The 16 tantalum-doped crystals in the table come with their substitution energy and change in volume per atom. These are MACE-MPA-0 results from MACE.

| crystal | crystal structure | defect | substitution energy (eV) | change in volume (%) |
|---|---|---|---|---|
| Hf3TiO8 | I-42m | Ta-doped, cell of 24 atoms | 2.16 | -1.43 |
| PbTe | rock salt | Ta-doped, cell of 32 atoms | 2.04 | -1.32 |
| Zr3CN2 | P-3m1 | Ta-doped, cell of 24 atoms | 1.57 | -1.26 |
| ZrSiO4 | I-4m2 | Ta-doped, −3.6% biaxial strain in the (001) plane, cell of 30 atoms | 0.95 | -0.90 |
| SrZrO3 | Pnma | Ta-doped, cell of 40 atoms | 1.09 | -0.87 |
| Zr3HfO8 | I-42m | Ta-doped, cell of 48 atoms | 1.17 | -0.70 |
| ZrHf2Ti2N5 | R3m | Ta-doped, cell of 40 atoms | 1.40 | -0.69 |
| TiAl4Cu | P4/nmm | Ta-doped, cell of 24 atoms | 0.32 | -0.69 |
| TiAlCu2 | Heusler | Ta-doped, cell of 32 atoms | 0.97 | 0.13 |
| MgGeAs2 | I-42d | Ta-doped, cell of 32 atoms | 0.39 | 0.25 |
| TiSi2 | Cmcm | Ta-doped, cell of 30 atoms | 0.51 | 0.29 |
| TiMo7 | Cmmm | Ta-doped, cell of 32 atoms | 0.22 | 0.41 |
| W | bcc | Ta-doped, cell of 32 atoms | -0.50 | 0.45 |
| VCoSb | half-Heusler | Ta-doped, cell of 24 atoms | -0.07 | 1.19 |
| SrTiO3 | cubic perovskite | Ta-doped, cell of 35 atoms | 0.01 | 1.61 |
| Co | hcp | Ta-doped, cell of 36 atoms | -0.04 | 1.63 |

The largest change in volume per atom in the table belongs to Ta-doped Co, at 1.63 %. The smallest belongs to Ta-doped Hf3TiO8, at -1.43 %. The substitution energy and the change in volume per atom tend to move in opposite directions. Ta-doped ZrHf2Ti2N5 breaks the pattern when set beside Ta-doped ZrSiO4. Its substitution energy is higher (1.40 eV against 0.95 eV). Its change in volume per atom, however, is larger (-0.69 % against -0.90 %). Averaged over the 5 crystals that contain zirconium, the change in volume per atom is -0.88 %. For the rest it is 0.23 %. Defect energies are given for atoms exchanged with the pure elements. The defects themselves are neutral.